# Band gaps in a set of crystals that contain aluminium

The table covers 6 crystals that contain aluminium. Its columns give the band gaps, computed with WC in GPAW 26.7.0. Structural relaxation was done first, with PBE, not with the method used for the values here. Bear in mind that the mean atomic mass is not a computed value. The formula fixes it.

```
crystal,structure,mean atomic mass (u),band gap (eV)
Al2GaInO6,P-3m1,33.45,2.4
AlGaInAs3,P3m1,72.72,0.0
AlInO3,Imma,37.96,1.6
Al2GaSbAs2,Cm,65.88,0.6
Al7Pt,Cmmm,47.99,0.0
AlNi,C2/m,42.84,0.0
```

Take the averages. The 3 crystals that contain indium come to 1.3 eV in band gap, and the rest to 0.2 eV. Crystals with a higher mean atomic mass tend to have a smaller band gap. The rule is not strict. Al2GaSbAs2 is an exception. Its mean atomic mass is higher than that of AlNi (65.88 u against 42.84 u). Yet its band gap is larger: 0.6 eV against 0.0 eV.